Table of elastic constant C11, Poisson's ratio and volume per atom for crystals that contain cobalt

The values below are calculated, not measured. They give the elastic constant C11, Poisson's ratio and volume per atom of 16 crystals that contain cobalt, from PET-OMat-S runs in UPET 0.3.1.

```
crystal        structure  C11 (GPa)  Poisson's ratio  volume per atom (Å³)
In4CoPd           P4/mmm     107.64            0.385                21.233
NaYCo4O8           F-43m     173.13            0.414                10.707
Co2NiRuSi8           R3m     204.55            0.359                13.529
AlCo2Cu             P3m1     233.32            0.309                11.991
TiCoNiMo           F-43m     245.09            0.347                12.963
Ga3Co2Ir          P4/mmm     248.36            0.331                12.775
Ti3Co4Ag            R-3m     251.18            0.359                13.188
AlCoRu              I4mm     252.90            0.281                12.809
Ta2CoCu           P4/mmm     265.40            0.401                14.634
Fe4CoPd5          P4/mmm     273.22            0.274                13.687
Co2Ni3Ru3          P-4m2     285.12            0.289                11.974
TaCoSn      half-Heusler     302.59            0.295                17.670
TiNbCo4             R-3m     339.67            0.274                12.446
MnFe2Co            P-6m2     368.10            0.235                10.253
CoRu              P4/nmm     392.36            0.237                12.387
CoRhRu2            P-6m2     437.36            0.283                13.146
```

As a rule, the elastic constant C11 is lower where the Poisson's ratio is higher. The rule does not always hold. Compare Ta2CoCu and AlCo2Cu: Poisson's ratio 0.401 and 0.309, elastic constant C11 265.40 GPa and 233.32 GPa. Here the crystal with the higher Poisson's ratio has the higher elastic constant C11, against the trend.

Not every crystal here may be possible to make. Calculations of this kind cannot tell, and some are known only on paper.